In the table, calculated values of the electron affinity and band gap are given for 10 films that contain aluminium. The calculations were performed with VASP at the HSE06 level. Structural relaxation had been performed with PBEsol before the calculations reported here.

| crystal | crystal structure | film | electron affinity (eV) | band gap (eV) |
|---|---|---|---|---|
| Al3GaSb3P(010) | Cm | 4.2 Å | 3.5 | 2.13 |
| LiAlO2(001) | P4_12_12 | 6.3 Å | 2.1 | 5.47 |
| AlIn2SbAs2(010) | Imm2 | 6.5 Å | 4.6 | 0.46 |
| AlCuO2(11-20) | P6_3/mmc | 7.1 Å | 2.6 | 2.95 |
| AlPO4(001) | P2_1 | 4.5 Å | 2.2 | 7.40 |
| AlAs(11-20) | wurtzite | 8.0 Å | 3.6 | 2.35 |
| AlSb(110) | zinc blende | 19.6 Å | 4.0 | 1.24 |
| Al2PN(11-20) | R3m | 10.3 Å | 3.8 | 1.57 |
| AlCuTe2(110) | I-42d | 4.2 Å | 3.5 | 2.51 |
| ZnAlPS(11-20) | – | 13 Å, P at the surface | 3.8 | 2.57 |

Where the band gap is larger, the electron affinity is mostly smaller. Not every pair fits. For ZnAlPS(11-20) the band gap is 2.57 eV and the electron affinity is 3.8 eV. For Al3GaSb3P(010) they are 2.13 eV and 3.5 eV. The electron affinity of ZnAlPS(11-20) is larger, although its band gap is larger. The largest electron affinity in the table is found for AlIn2SbAs2(010) (4.6 eV), and the smallest for LiAlO2(001) (2.1 eV).